Using CP2K with LDA, we computed the formation energy, lattice parameter c and lattice parameter b of 6 crystals of space group Pmmm that contain copper. The table summarizes the results.

\begin{tabular}{lrrr}
\hline
crystal & formation energy (eV/atom) & c (Å) & b (Å) \\
\hline
AlGaCu & -0.0279 & 4.0434 & 4.00 \\
GaCdCu & 0.0226 & 4.5723 & 4.09 \\
ZnGaCu & -0.0007 & 4.1829 & 4.13 \\
ZnCu3O4 & -0.8472 & 5.9184 & 4.13 \\
Mg2ZnCuO4 & -1.9682 & 5.9569 & 4.16 \\
MgZnCu2O4 & -1.4365 & 5.9068 & 4.17 \\
\hline
\end{tabular}

Across the table, formation energy and lattice parameter c mostly move in opposite directions, a higher formation energy usually meaning a smaller lattice parameter c. Despite a formation energy of 0.0226 eV/atom, higher than the −0.0279 eV/atom of AlGaCu, GaCdCu has a lattice parameter c of 4.5723 Å, which is larger than the 4.0434 Å of AlGaCu. Of all entries, Mg2ZnCuO4 has the largest lattice parameter c, at 5.9569 Å, and AlGaCu the smallest, at 4.0434 Å.